**Calculated product of resistivity and mean free path and mean nearest-neighbour distance of crystals that contain aluminium**

The table lists the product of resistivity and mean free path and mean nearest-neighbour distance of 14 crystals that contain aluminium, calculated with r2SCAN+rVV10 in the unnamed code. The mean atomic mass is not a calculated result but follows from the formula.

| crystal | mean atomic mass (u) | resistivity × mean free path (×10⁻¹⁶ Ω m²) | mean nearest-neighbour distance (Å) |
|---|---|---|---|
| Al3Co2Ag (P4/mmm) | 51 | 13.490 | 2.496 |
| Al2Cu (P2_1/m) | 39 | 9.366 | 2.578 |
| Al3NiPtRu (P4mm) | 73 | 13.107 | 2.538 |
| TiAlCuIr (F-43m) | 83 | 10.560 | 2.618 |
| Sc3AlO (Pm-3m) | 36 | 13.293 | 2.361 |
| Al2Ni (P2_1/m) | 38 | 12.791 | 2.470 |
| Al3CoNi2 (P-3m1) | 43 | 7.865 | 2.446 |
| Al2NiRu (Heusler) | 53 | 13.288 | 2.526 |
| Al2CoRu (Heusler) | 53 | 10.414 | 2.515 |
| AlCuPd2 (P4/mmm) | 76 | 17.412 | 2.618 |
| Al2RhRu (Heusler) | 64 | 10.857 | 2.572 |
| AlPd (CsCl type) | 67 | 8.032 | 2.635 |
| Al3Ni2Ag (P4/mmm) | 51 | 9.108 | 2.521 |
| Al3NiRhRu (P4mm) | 57 | 16.604 | 2.525 |

The product of resistivity and mean free path is largest for AlCuPd2, at 17.412 ×10⁻¹⁶ Ω m², and smallest for Al3CoNi2, at 7.865 ×10⁻¹⁶ Ω m². No clear link between product of resistivity and mean free path and mean atomic mass appears in these values. TiAlCuIr and Al2CoRu have nearly the same product of resistivity and mean free path (10.560 ×10⁻¹⁶ Ω m², 10.414 ×10⁻¹⁶ Ω m²) but clearly different mean atomic masses (83 u, 53 u).